**Density of states near the Fermi level and defect formation energy of point defects in crystals that contain nitrogen**

For 7 point defects in crystals that contain nitrogen, the density of states near the Fermi level and defect formation energy below were calculated with r2SCAN in the unnamed plane-wave code.

| crystal | crystal structure | defect | DOS within 0.4 eV of the Fermi level (states/eV per atom) | defect formation energy (eV) |
|---|---|---|---|---|
| Ta2Nb3N5 | P-6m2 | N vacancy (site 3 of 3), cell of 39 atoms | 0.169 | 4.9 |
| TaNb3N4 | Imm2 | N vacancy (next to 5 Nb and 1 Ta), cell of 31 atoms | 0.282 | 3.3 |
| YInN2 | P4/mmm | Y interstitial, cell of 33 atoms | 0.116 | 2.7 |
| ZrHfTiN3 | P3m1 | Zr vacancy, cell of 23 atoms | 0.308 | 2.4 |
| Hf2AlN | P6_3/mmc | Al-on-Hf antisite, cell of 32 atoms | 0.319 | 2.2 |
| TiNbCN | R3m | Nb-on-Ti antisite, cell of 28 atoms | 0.329 | 1.1 |
| Ta5NbN3 | Cm | Nb-on-Ta antisite (site 3 of 3), cell of 27 atoms | 0.348 | -0.1 |

Where the density of states near the Fermi level is higher, the defect formation energy is mostly lower. One exception: the N vacancy in Ta2Nb3N5 has a higher density of states near the Fermi level than the Y interstitial in YInN2 (0.169 states/eV per atom against 0.116 states/eV per atom), while its defect formation energy is higher (4.9 eV against 2.7 eV). The defect formation energy is highest for the N vacancy in Ta2Nb3N5 (4.9 eV) and lowest for the Nb-on-Ta antisite in Ta5NbN3 (-0.1 eV). All defects are neutral. Their energies refer to exchange of atoms with the pure elements.